**Table of band gap and layer spacing for sheets that contain selenium**

Below are band gap and layer spacing of 10 sheets that contain selenium, all computed with LDA using GPAW 26.7.0.

| crystal | form | band gap (eV) | layer spacing (Å) |
|---|---|---|---|
| WSe2 | turned 180°, Se over Se | 1.5 | 7.103 |
| AlSe | 4 layers | 1.2 | 8.072 |
| TaSe2 | 3 layers | 0.0 | 6.318 |
| TiSe2 | turned 180°, Se over Se | 0.0 | 6.498 |
| GeSeS | parallel, S over Se | 0.0 | 6.538 |
| GaInSe2 | parallel, Se over In | 1.0 | 7.992 |
| MoSe2 | 3 layers | 0.9 | 6.347 |
| HfSeS | parallel, S over Hf | 0.4 | 6.035 |
| HfSe2 | 2 layers | 0.2 | 5.986 |
| GeSe | parallel, Ge over Se | 1.5 | 5.218 |

The layer spacing and the band gap show no clear relation in this table. Although TaSe2 and MoSe2 nearly match in layer spacing (6.318 Å against 6.347 Å), their band gaps are clearly apart, 0.0 eV against 0.9 eV. Values of layer spacing run from 5.218 Å (GeSe) up to 8.072 Å (AlSe).